I ran LDA calculations in VASP for 10 crystals of space group P-6m2, and the table collects their density and volume per atom. The mean atomic mass needs no calculation and follows directly from each formula.

```
crystal   mean atomic mass (u)  density (g/cm³)  volume per atom (Å³)
MoTe2                      117              7.9                  24.6
In2Bi                      146              8.9                  27.2
BaAlSi                      64              4.0                  26.4
RbCdCO3F                    40              4.8                  13.8
KCdCO3F                     33              4.1                  13.3
LiMg2                       19              1.5                  20.4
MgZn3                       55              6.0                  15.2
Cu3Ge                       66              9.0                  12.1
SrAlSi                      48              3.4                  23.4
LiMg5                       21              1.7                  20.9
```

Density ranges from 1.5 g/cm³ for LiMg2 up to 9.0 g/cm³ for Cu3Ge. As a rule, the higher the density, the higher the mean atomic mass, although the trend is not strict.

RbCdCO3F does not fit the trend. Compared with BaAlSi, its density is higher (4.8 g/cm³ against 4.0 g/cm³), while its mean atomic mass is lower (40 u against 64 u). I would have expected BaAlSi to be denser than RbCdCO3F, given its heavier atoms. Its volume per atom is larger, though (26.4 Å³ against 13.8 Å³), and with density equal to mean atomic mass over volume per atom, that explains the result. For the crystals that contain magnesium, 3 in all, the density averages 3.1 g/cm³. For the remaining ones it averages 6.0 g/cm³. I would not tell In2Bi and Cu3Ge apart by density (8.9 g/cm³ and 9.0 g/cm³), but their mean atomic mass values, 146 u and 66 u, differ clearly.